Formation energy and mean nearest-neighbour distance of crystals that contain antimony

This table gathers calculated formation energy and mean nearest-neighbour distance for 15 crystals that contain antimony. The calculations were done in VASP with TM. Unlike the other columns, the mean atomic mass is not calculated here but taken from the formula. Not every crystal in this set is necessarily one that can be made. Calculations like these do not settle that question, and some of the entries exist only on paper.

| crystal | structure | formation energy (eV/atom) | mean nearest-neighbour distance (Å) | mean atomic mass (u) |
|---|---|---|---|---|
| B2SbP | P-4m2 | 0.11 | 2.06 | 44 |
| Sr2AgSbO6 | I4/m | -1.89 | 2.12 | 50 |
| Al2GaSb2P | Imm2 | -0.15 | 2.46 | 66 |
| ZnGeSb2 | I-42d | 0.07 | 2.62 | 95 |
| AlSb | P4_2/mnm | 0.04 | 2.65 | 74 |
| MgCuSb | half-Heusler | -0.26 | 2.66 | 70 |
| LiMgSb | half-Heusler | -0.37 | 2.71 | 51 |
| Al2SbAs | P4/mmm | 0.00 | 2.72 | 63 |
| PtSb | NiAs type | -0.41 | 2.74 | 158 |
| MgAuSb | half-Heusler | -0.35 | 2.79 | 114 |
| MgAgSb | half-Heusler | -0.18 | 2.80 | 85 |
| AlSb | NiAs type | 0.03 | 2.83 | 74 |
| SiSnPb2Sb4 | I-4 | 0.12 | 2.88 | 131 |
| MgInSb | half-Heusler | 0.15 | 3.02 | 87 |
| SnSb | rock salt | -0.07 | 3.03 | 120 |

Crystals with a higher mean atomic mass mostly have a larger mean nearest-neighbour distance as well. Not every pair fits. PtSb has a mean atomic mass of 158 u and MgInSb one of 87 u, so the mean atomic mass of PtSb is higher, but the mean nearest-neighbour distance of PtSb is smaller: 2.74 Å, compared with 3.02 Å for MgInSb. The tendency does not hold for ZnGeSb2 and Al2SbAs either. The mean atomic mass is higher for ZnGeSb2 (95 u) than for Al2SbAs (63 u), but the mean nearest-neighbour distance of ZnGeSb2 is smaller, 2.62 Å as opposed to 2.72 Å. Along MgCuSb 2.66 Å, MgAgSb 2.80 Å, MgAuSb 2.79 Å, where a single element moves down its group, the mean nearest-neighbour distance follows no steady direction. Of the crystals in the table, SnSb has the largest mean nearest-neighbour distance, at 3.03 Å, and B2SbP has the smallest mean nearest-neighbour distance, at 2.06 Å. With mean atomic masses of 50 u and 51 u, Sr2AgSbO6 and LiMgSb are nearly alike in this respect, yet the mean nearest-neighbour distance of Sr2AgSbO6 is 2.12 Å and that of LiMgSb is 2.71 Å.